Formation energy, effective hole mass and effective electron mass of crystals that contain boron

This table holds calculated formation energy, effective hole mass and effective electron mass for 10 crystals that contain boron. The method was LDA, and the program CP2K.

| crystal | structure | formation energy (eV/atom) | hole mass (mₑ) | electron mass (mₑ) |
|---|---|---|---|---|
| BN | Fmm2 | -1.57 | 0.9 | 0.46 |
| AlB3N4 | P-6m2 | -0.92 | 2.2 | 0.80 |
| AlInB2N4 | P3m1 | -0.71 | 0.9 | 0.58 |
| Al2GaBP4 | Pmm2 | -0.37 | 0.3 | 0.41 |
| GaB2P3 | Imm2 | -0.32 | 0.3 | 0.32 |
| Ga3BP4 | R3m | -0.25 | 0.2 | 0.26 |
| Al2BAs2P | I-4m2 | -0.23 | 0.3 | 0.36 |
| Ga2BP3 | P3m1 | -0.22 | 0.2 | 0.37 |
| AlB3P4 | P-6m2 | 0.43 | 0.5 | 0.29 |
| AlB3As4 | P-6m2 | 0.71 | 0.5 | 0.29 |

Of all entries, AlB3N4 has the largest effective electron mass (0.80 mₑ) and Ga3BP4 the smallest (0.26 mₑ). A higher formation energy mostly goes together with a smaller effective electron mass in this table. Against the tendency, Ga2BP3 shows a higher formation energy than GaB2P3 (-0.22 eV/atom against -0.32 eV/atom) together with a larger effective electron mass (0.37 mₑ against 0.32 mₑ). Of the crystals listed, 3 contain nitrogen. Their mean effective electron mass is 0.61 mₑ, while that of the others is 0.33 mₑ.